The table lists the Fermi velocity, density, mean nearest-neighbour distance and formation energy of 10 crystals of space group P3m1. All values were calculated with optB88-vdW in VASP 6.6.1.

| crystal | mean Fermi velocity (×10⁵ m/s) | density (g/cm³) | mean nearest-neighbour distance (Å) | formation energy (eV/atom) |
|---|---|---|---|---|
| NbSiC2 | 2.8 | 4.8 | 1.966 | 0.06 |
| TiAl2Ag | 2.3 | 5.2 | 2.818 | −0.05 |
| TiCrC | 1.7 | 5.5 | 2.029 | −0.39 |
| Nb2CN | 3.4 | 6.3 | 2.048 | −0.41 |
| TiMoC | 2.1 | 6.8 | 2.122 | −0.52 |
| TiCuAg | 3.1 | 7.8 | 2.710 | 0.09 |
| NbBiCl | 4.1 | 7.8 | 2.722 | −0.53 |
| Al2CuAu | 8.7 | 8.2 | 2.611 | −0.09 |
| InCuPd2 | 5.6 | 9.9 | 2.694 | −0.01 |
| AlCuAgIr | 6.6 | 10.9 | 2.584 | −0.14 |

In this table, the mean nearest-neighbour distance and the formation energy show no clear relation. In mean nearest-neighbour distance, TiCuAg and NbBiCl hardly differ (2.710 Å and 2.722 Å). In formation energy they differ clearly (0.09 eV/atom and −0.53 eV/atom).